# Calculated band gaps of crystals that contain arsenic

Below are 19 crystals that contain arsenic with their band gaps. We computed them with PBE0@PBE, using GPAW. Before the calculations, the structures were relaxed with PBE. The column with mean atomic mass needs no calculation. The formula fixes it.

```json
[
  {"crystal": "AlAsO3", "structure": "R3m", "mean atomic mass (u)": 30, "band gap (eV)": 6.236},
  {"crystal": "Li2NbAsO6", "structure": "R3", "mean atomic mass (u)": 28, "band gap (eV)": 5.362},
  {"crystal": "Al4AsP3", "structure": "Cm", "mean atomic mass (u)": 34, "band gap (eV)": 2.811},
  {"crystal": "Al2GaAsP2", "structure": "Imm2", "mean atomic mass (u)": 43, "band gap (eV)": 2.784},
  {"crystal": "Al3Ga2As2P3", "structure": "Cm", "mean atomic mass (u)": 46, "band gap (eV)": 2.739},
  {"crystal": "LiAsO2", "structure": "R-3m", "mean atomic mass (u)": 28, "band gap (eV)": 2.729},
  {"crystal": "Al4AsP3", "structure": "P-43m", "mean atomic mass (u)": 34, "band gap (eV)": 2.606},
  {"crystal": "Zr2As3PS12", "structure": "Pm", "mean atomic mass (u)": 46, "band gap (eV)": 2.587},
  {"crystal": "Al5InAs3P3", "structure": "Cm", "mean atomic mass (u)": 47, "band gap (eV)": 2.572},
  {"crystal": "Al2Ga3As4P", "structure": "Cm", "mean atomic mass (u)": 59, "band gap (eV)": 2.390},
  {"crystal": "Al2GaAs3", "structure": "P3m1", "mean atomic mass (u)": 58, "band gap (eV)": 2.330},
  {"crystal": "BaGa2As2", "structure": "P2_1/c", "mean atomic mass (u)": 85, "band gap (eV)": 2.280},
  {"crystal": "AlBAs2", "structure": "P-4m2", "mean atomic mass (u)": 47, "band gap (eV)": 2.028},
  {"crystal": "AuSn2AsO6", "structure": "Pmm2", "mean atomic mass (u)": 61, "band gap (eV)": 2.000},
  {"crystal": "Al4Sb3As", "structure": "P-43m", "mean atomic mass (u)": 69, "band gap (eV)": 1.956},
  {"crystal": "Na2LiGaAs2", "structure": "Cmce", "mean atomic mass (u)": 45, "band gap (eV)": 1.940},
  {"crystal": "Ga2B3As2N3", "structure": "Cm", "mean atomic mass (u)": 36, "band gap (eV)": 1.861},
  {"crystal": "AlGa2SbAs2", "structure": "Imm2", "mean atomic mass (u)": 73, "band gap (eV)": 1.371},
  {"crystal": "GaInAsP", "structure": "R3m", "mean atomic mass (u)": 73, "band gap (eV)": 1.357}
]
```

- The largest band gap is found for AlAsO3 (6.236 eV), the smallest band gap for GaInAsP (1.357 eV).
- Where the mean atomic mass is higher, the band gap is usually smaller.
- The trend fails for Al2Ga3As4P and Ga2B3As2N3. Al2Ga3As4P has the higher mean atomic mass of the two, 59 u against 36 u. Still, its band gap is larger, at 2.390 eV against 1.861 eV.
- Of the crystals, 4 contain oxygen. Their mean band gap is 4.082 eV, against 2.241 eV for the others.